Band gap and effective electron mass of crystals that contain lanthanum

We worked through 7 crystals that contain lanthanum in VASP 6.6.1, computing the band gap and effective electron mass of each with PBEsol, and the results went into the table below.

| crystal | band gap (eV) | electron mass (mₑ) |
|---|---|---|
| LiLaW2O8 (I-4) | 4.0 | 1.9 |
| LaCO (C2/m) | 2.9 | 1.5 |
| LaScB2Se6 (R-3) | 1.4 | 0.9 |
| NaLaHfTiO6 (F-43m) | 2.4 | 0.6 |
| La2ScGaO6 (P4/mmm) | 2.8 | 0.6 |
| CaLa2S4 (I-42d) | 1.9 | 0.5 |
| CsLaSn2O6 (P4/mmm) | 1.0 | 0.2 |

We saw band gap follow effective electron mass in the main, so that a larger effective electron mass usually went with a larger band gap. LaScB2Se6 and NaLaHfTiO6 were among the cases that broke the trend. With 0.9 mₑ, LaScB2Se6 had an effective electron mass that was larger than the 0.6 mₑ of NaLaHfTiO6, and still its band gap of 1.4 eV was smaller than the 2.4 eV of NaLaHfTiO6.

We should keep in mind that calculations of this kind do not settle whether all of these crystals can be made. Some are known only on paper.